Calculated defect formation energy and maximum shift of a host atom for point defects in crystals that contain bismuth

Below are the defect formation energy and maximum shift of a host atom of 12 point defects in crystals that contain bismuth. The calculations used r2SCAN as implemented in the unnamed code.

| crystal | crystal structure | defect | defect formation energy (eV) | max. shift of a host atom (Å) |
|---|---|---|---|---|
| YPtBi | half-Heusler | Pt-on-Y antisite, cell of 24 atoms | 4.929 | 0.09 |
| Y2BiO2 | I4/mmm | Y interstitial, cell of 26 atoms | 3.688 | 0.69 |
| YPdBi | half-Heusler | Y-on-Bi antisite, cell of 24 atoms | 2.882 | 0.09 |
| Li3BiO4 | P2/c | O vacancy (5-fold site), cell of 31 atoms | 2.396 | 0.32 |
| Nb6BiSb | Pm-3 | Nb-on-Sb antisite, cell of 32 atoms | 1.476 | 0.02 |
| AlInBiAs | Pm | As interstitial, cell of 33 atoms | 1.361 | 1.30 |
| Bi4Sb2Te9 | – | Bi-on-Te antisite (next to 3 Bi), sheet, cell of 30 atoms | 1.204 | 0.16 |
| La2BiTe | I4_1/amd | Bi-on-Te antisite, cell of 32 atoms | 1.034 | 0.01 |
| BaAgBi | P6_3/mmc | H interstitial, cell of 25 atoms | 0.578 | 0.29 |
| Na3Bi | P6_3/mmc | Na vacancy, cell of 23 atoms | 0.378 | 0.67 |
| La4Cu3Bi8 | P-4m2 | Cu vacancy (site 1 of 3), cell of 29 atoms | −0.200 | 0.08 |
| GdPtBi | half-Heusler | O interstitial, cell of 25 atoms | −1.696 | 0.51 |

The defect formation energy does not follow the maximum shift of a host atom in any clear way here. The As interstitial in AlInBiAs has the largest maximum shift of a host atom in the table, 1.30 Å, and the Bi-on-Te antisite in La2BiTe has the smallest maximum shift of a host atom, 0.01 Å.

All defects here are neutral, and their energies are for atoms exchanged with the pure elements.